The effective electron mass, effective hole mass and band gap of crystals that contain silver

The table lists the effective electron mass, effective hole mass and band gap of 7 crystals that contain silver, calculated with LDA in VASP 6.6.1. The structures used here come from an earlier relaxation with r2SCAN. The mean atomic mass is not a result of the calculations. It follows directly from the chemical formula.

```json
[
  {"crystal": "Mg2AlAgS4", "structure": "I-42m", "mean atomic mass (u)": 38.96, "electron mass (mₑ)": 0.230, "hole mass (mₑ)": 1.662, "band gap (eV)": 2.20},
  {"crystal": "AgHgSI", "structure": "Pmma", "mean atomic mass (u)": 116.86, "electron mass (mₑ)": 0.234, "hole mass (mₑ)": 1.200, "band gap (eV)": 1.06},
  {"crystal": "Ag2SeBr6", "structure": "Fm-3m", "mean atomic mass (u)": 86.02, "electron mass (mₑ)": 0.236, "hole mass (mₑ)": 0.962, "band gap (eV)": 0.60},
  {"crystal": "CaMgAlAgS4", "structure": "I-4", "mean atomic mass (u)": 40.93, "electron mass (mₑ)": 0.248, "hole mass (mₑ)": 1.819, "band gap (eV)": 2.01},
  {"crystal": "KAgBr2", "structure": "P-3m1", "mean atomic mass (u)": 76.69, "electron mass (mₑ)": 0.282, "hole mass (mₑ)": 1.024, "band gap (eV)": 1.95},
  {"crystal": "TaNbAg2O6", "structure": "R-3", "mean atomic mass (u)": 58.56, "electron mass (mₑ)": 0.418, "hole mass (mₑ)": 1.689, "band gap (eV)": 1.41},
  {"crystal": "VAg3O4", "structure": "C2/c", "mean atomic mass (u)": 54.82, "electron mass (mₑ)": 1.261, "hole mass (mₑ)": 1.214, "band gap (eV)": 0.82}
]
```

The effective hole mass mostly runs against the mean atomic mass: crystals with a higher mean atomic mass generally show a smaller effective hole mass. Compare AgHgSI with Ag2SeBr6: the mean atomic mass is higher for AgHgSI (116.86 u) than for Ag2SeBr6 (86.02 u), while the effective hole mass of AgHgSI (1.200 mₑ) is larger than that of Ag2SeBr6 (0.962 mₑ). This is an exception to the tendency. A mean effective hole mass of 1.560 mₑ is found for the 3 crystals that contain sulfur, against 1.222 mₑ for the remaining ones. The effective hole mass ranges from 0.962 mₑ for Ag2SeBr6 to 1.819 mₑ for CaMgAlAgS4.